Comparing minimum direct gap, effective hole mass and effective electron mass in crystals of three elements

We calculated the minimum direct gap, effective hole mass and effective electron mass of 12 crystals of three elements with PBEsol, using VASP 6.6.1. The results are shown in the table below.

<table>
<tr><th>crystal</th><th>minimum direct gap (eV)</th><th>hole mass (mₑ)</th><th>electron mass (mₑ)</th></tr>
<tr><td>LuNbO4 (P2/c)</td><td>3.58</td><td>1.7</td><td>2.091</td></tr>
<tr><td>K3ZnH5 (I4/mcm)</td><td>3.56</td><td>1.6</td><td>0.616</td></tr>
<tr><td>AlB4N5 (R3m)</td><td>3.74</td><td>1.0</td><td>0.498</td></tr>
<tr><td>SrCa4S5 (R-3m)</td><td>2.90</td><td>0.5</td><td>0.399</td></tr>
<tr><td>Sr3Ga2O6 (I4/mmm)</td><td>1.97</td><td>1.1</td><td>0.338</td></tr>
<tr><td>KGaO2 (P6_3/mmc)</td><td>1.32</td><td>1.8</td><td>0.332</td></tr>
<tr><td>Al5GaN6 (P-6m2)</td><td>2.61</td><td>0.5</td><td>0.332</td></tr>
<tr><td>CdAl2O4 (Imma)</td><td>2.06</td><td>1.1</td><td>0.289</td></tr>
<tr><td>Ca2Zn3O5 (R3m)</td><td>1.25</td><td>1.0</td><td>0.243</td></tr>
<tr><td>NaCaAs (P4/nmm)</td><td>1.27</td><td>2.5</td><td>0.196</td></tr>
<tr><td>MgZn5O6 (P3m1)</td><td>0.93</td><td>0.6</td><td>0.178</td></tr>
<tr><td>MgZn4Se5 (R3m)</td><td>1.34</td><td>0.3</td><td>0.105</td></tr>
</table>

The crystal with the largest effective electron mass is LuNbO4 (2.091 mₑ), and the one with the smallest effective electron mass is MgZn4Se5 (0.105 mₑ). The minimum direct gap and the effective electron mass tend to go together here. In most cases, a crystal whose minimum direct gap is larger also has an effective electron mass that is larger, although there can be exceptions. One exception is given by MgZn4Se5 and Ca2Zn3O5, with values of minimum direct gap of 1.34 eV and 1.25 eV and values of effective electron mass of 0.105 mₑ and 0.243 mₑ. Here the crystal with the larger minimum direct gap, MgZn4Se5, has the smaller effective electron mass. Looking only at the minimum direct gap, we could hardly tell LuNbO4 (3.58 eV) from K3ZnH5 (3.56 eV). Their effective electron mass, however, is clearly different, with 2.091 mₑ for LuNbO4 and 0.616 mₑ for K3ZnH5.